### Calculated values of density, bulk modulus and maximum zone-centre phonon frequency without LO shift across crystals of space group C2/c that contain oxygen

Each row of the table corresponds to one of 7 crystals of space group C2/c that contain oxygen and gives its density, bulk modulus and maximum zone-centre phonon frequency without LO shift. The values were calculated with rigid-ion Morse using LAMMPS 22 Jul 2025.

| crystal | density (g/cm³) | bulk modulus (GPa) | max. phonon at Γ, no LO shift (cm⁻¹) |
|---|---|---|---|
| MgTiO3 | 3.33 | 72 | 843 |
| ZrSi2O6 | 3.56 | 128 | 1032 |
| SrNiSi2O6 | 4.22 | 112 | 959 |
| SrZnSi2O6 | 4.33 | 110 | 959 |
| Sr2MnO3 | 4.80 | 63 | 659 |
| SrCoGe2O6 | 4.92 | 85 | 951 |
| Ba2MnO3 | 5.71 | 60 | 629 |

Looking at the bulk modulus and the maximum zone-centre phonon frequency without LO shift side by side, the two tend to increase together: a higher bulk modulus mostly comes with a higher maximum zone-centre phonon frequency without LO shift. Averaged over the 3 crystals that contain silicon, the bulk modulus is 117 GPa. For the remaining crystals the mean is 70 GPa. The bulk modulus is highest for ZrSi2O6, with 128 GPa, and lowest for Ba2MnO3, with 60 GPa.